Calculations with PBE+U in VASP 6.6.1 gave the volume per atom and net spin moment per atom of 10 crystals of space group P-1, which the table reports. The mean atomic mass requires no calculation. It is fixed by the formula.

| crystal | volume per atom (Å³) | net moment per atom (μB) | mean atomic mass (u) |
|---|---|---|---|
| Na2Co5Ge4O14 | 13.10 | 0.120 | 34 |
| SrV4Au3O12 | 11.38 | 0.050 | 54 |
| CsRb3MnO4 | 22.55 | 0.333 | 56 |
| ZrMnSiO5 | 13.41 | 0.000 | 32 |
| Ta2Mn2CuO8 | 12.65 | 0.000 | 51 |
| K3NiF6 | 16.90 | 0.300 | 29 |
| Cs6MnGe2O8 | 24.43 | 0.294 | 66 |
| VAg2AsO6 | 14.05 | 0.000 | 44 |
| Rb2MnFe3F10 | 16.99 | 0.062 | 36 |
| V2MnAg6F18 | 15.85 | 0.185 | 42 |

Crystals with a larger net spin moment per atom tend to have a larger volume per atom. Na2Co5Ge4O14 and VAg2AsO6 depart from this tendency. The net spin moment per atom of Na2Co5Ge4O14 is larger (0.120 μB against 0.000 μB), but its volume per atom is smaller (13.10 Å³ against 14.05 Å³).